This table lists the maximum atomic spin moment, band gap, ionisation energy and electron affinity of 6 sheets that contain chromium. The values were calculated with PBE in VASP 6.6.1. A relaxation with PBEsol was done first. The calculations here use the resulting structures.

| crystal | max. spin moment of an atom (μB) | band gap (eV) | ionisation energy (eV) | electron affinity (eV) |
|---|---|---|---|---|
| CrSnTe3 | 2.99 | 0.16 | 4.749 | 4.585 |
| CrGeTe3 | 2.98 | 0.20 | 4.804 | 4.607 |
| CrBrO | 2.88 | 0.59 | 5.205 | 4.620 |
| CrPS4 | 2.77 | 0.71 | 5.665 | 4.959 |
| CrClO | 2.83 | 0.78 | 5.594 | 4.811 |
| CrCl3 | 2.84 | 1.89 | 6.544 | 4.650 |

The largest maximum atomic spin moment in the table belongs to CrSnTe3 (2.99 μB). The smallest maximum atomic spin moment belongs to CrPS4 (2.77 μB). Whenever one crystal has a larger value of electron affinity than another, it has a smaller value of maximum atomic spin moment. This is true for all crystals here.